# Values of volume per atom, effective electron mass and Young's modulus in crystals of three elements

The table lists the volume per atom, effective electron mass and Young's modulus of 13 crystals of three elements, calculated with PBEsol in the unnamed plane-wave code.

\begin{tabular}{lrrrr}
\hline
crystal & structure & volume per atom (Å³) & electron mass (mₑ) & Young's modulus (GPa) \\
\hline
MgTiO3 & R3c & 10.2 & 1.81 & 216 \\
Zn4Te3Se & P-43m & 26.5 & 0.09 & 65 \\
Cs4BrCl3 & Im-3m & 34.9 & 0.32 & 26 \\
TaGaO4 & I4\_1/amd & 11.0 & 1.47 & 225 \\
SrCa2As2 & P-3m1 & 29.6 & 0.66 & 55 \\
HfGeO4 & C2/m & 12.8 & 0.48 & 93 \\
Zn5CdTe6 & P31m & 28.9 & 0.08 & 56 \\
CsBaI3 & cubic perovskite & 58.0 & 0.37 & 12 \\
LiScO2 & P4\_12\_12 & 12.7 & 0.61 & 55 \\
Ag5BrCl4 & I4/mmm & 20.8 & 0.24 & 24 \\
MgSiP2 & I-42d & 20.7 & 0.35 & 84 \\
MgZnSe2 & R3m & 24.2 & 0.13 & 53 \\
TaAgS3 & R3c & 19.6 & 0.41 & 48 \\
\hline
\end{tabular}

TaGaO4 marks the upper end of the Young's modulus range with 225 GPa, and CsBaI3 the lower end with 12 GPa. A higher Young's modulus mostly goes with a smaller volume per atom. Zn4Te3Se and TaAgS3 do not follow this: Zn4Te3Se has the higher Young's modulus (65 GPa against 48 GPa), but its volume per atom is larger (26.5 Å³ against 19.6 Å³). Of the entries, 4 contain oxygen. Their mean Young's modulus is 147 GPa, compared with 47 GPa for the remainder.